Calculated mean nearest-neighbour distance and Poisson's ratio for crystals that contain oxygen

We start from 11 crystals that contain oxygen. For each of them the table gives the mean nearest-neighbour distance and Poisson's ratio, calculated at the MACE-MPA-0+D3(BJ) level with MACE.

```json
[
  {"crystal": "KLaC2O6 (Cm)", "mean nearest-neighbour distance (Å)": 1.55, "Poisson's ratio": 0.25},
  {"crystal": "Te3SeO12 (P-1)", "mean nearest-neighbour distance (Å)": 1.89, "Poisson's ratio": 0.21},
  {"crystal": "HfGeO4 (P2_12_12)", "mean nearest-neighbour distance (Å)": 1.92, "Poisson's ratio": 0.32},
  {"crystal": "Cd2SiSnO6 (R3)", "mean nearest-neighbour distance (Å)": 1.93, "Poisson's ratio": 0.35},
  {"crystal": "LuYAl2O6 (Imm2)", "mean nearest-neighbour distance (Å)": 1.95, "Poisson's ratio": 0.30},
  {"crystal": "ZnO (zinc blende)", "mean nearest-neighbour distance (Å)": 1.99, "Poisson's ratio": 0.37},
  {"crystal": "ScZn2Ga3O8 (R-3m)", "mean nearest-neighbour distance (Å)": 2.01, "Poisson's ratio": 0.32},
  {"crystal": "MgHfO3 (R32)", "mean nearest-neighbour distance (Å)": 2.05, "Poisson's ratio": 0.29},
  {"crystal": "YGaCO (P6_3mc)", "mean nearest-neighbour distance (Å)": 2.05, "Poisson's ratio": 0.29},
  {"crystal": "Sr2ZrTiO6 (P4/m)", "mean nearest-neighbour distance (Å)": 2.12, "Poisson's ratio": 0.25},
  {"crystal": "Ca2ScBiO6 (R-3)", "mean nearest-neighbour distance (Å)": 2.15, "Poisson's ratio": 0.29}
]
```

For these crystals, the Poisson's ratio and the mean nearest-neighbour distance appear to vary independently of each other. The mean nearest-neighbour distance is largest for Ca2ScBiO6, at 2.15 Å, and smallest for KLaC2O6, at 1.55 Å.